This table holds calculated formation energy and linear thermal expansion coefficient at 300 K for 20 crystals that contain aluminium. The method was PET-OMAD-S, and the program UPET 0.3.1.

```
crystal	formation energy (eV/atom)	linear thermal expansion at 300 K (×10⁻⁶/K)
GaAl3N4 (Pm)	-1.2713	3.38
Al2InN3 (P3m1)	-0.8922	3.46
HfAlPd2 (Heusler)	-0.8325	13.34
LiAl2Pt (Heusler)	-0.8229	12.33
AlCuPt2 (P4/mmm)	-0.7088	9.76
Al2Ru (Fddd)	-0.6873	8.50
Al2GaAsN2 (I-4m2)	-0.5857	5.46
Al2GaAs2P (Cm)	-0.4277	3.67
Al4SbP3 (P-43m)	-0.4062	3.34
Al2GaAs3 (P3m1)	-0.3893	4.37
Al3GaAu2 (Pn-3m)	-0.3850	12.13
GaAlAs2 (I-42d)	-0.3665	4.43
Al3SbAsP (Cm)	-0.3345	3.28
Ti4Al3Cu (I4/mmm)	-0.3139	13.20
Al2AsP (R-3m)	-0.3019	12.39
AlGaBP3 (P3m1)	-0.2407	3.82
Al4Sb3As (P3m1)	-0.1682	2.83
Al2GaSb3 (P3m1)	-0.1182	4.14
TaAl3 (P4/mmm)	-0.1062	16.57
NaAlSi (P4/nmm)	-0.0885	21.13
```

Among these crystals the linear thermal expansion coefficient at 300 K is largest for NaAlSi (21.13 ×10⁻⁶/K) and smallest for Al4Sb3As (2.83 ×10⁻⁶/K). Within this set, the formation energy gives no clear indication of the linear thermal expansion coefficient at 300 K. The formation energy of Al2GaAs3 is -0.3893 eV/atom and that of Al3GaAu2 is -0.3850 eV/atom, almost equal. Their linear thermal expansion coefficient at 300 K, however, differs clearly: 4.37 ×10⁻⁶/K against 12.13 ×10⁻⁶/K. Averaged over the 4 crystals that contain antimony, the linear thermal expansion coefficient at 300 K is 3.40 ×10⁻⁶/K, against 9.25 ×10⁻⁶/K for the remaining crystals. It should be recorded that calculations of this type do not settle whether the crystals can be made, and some have not been made.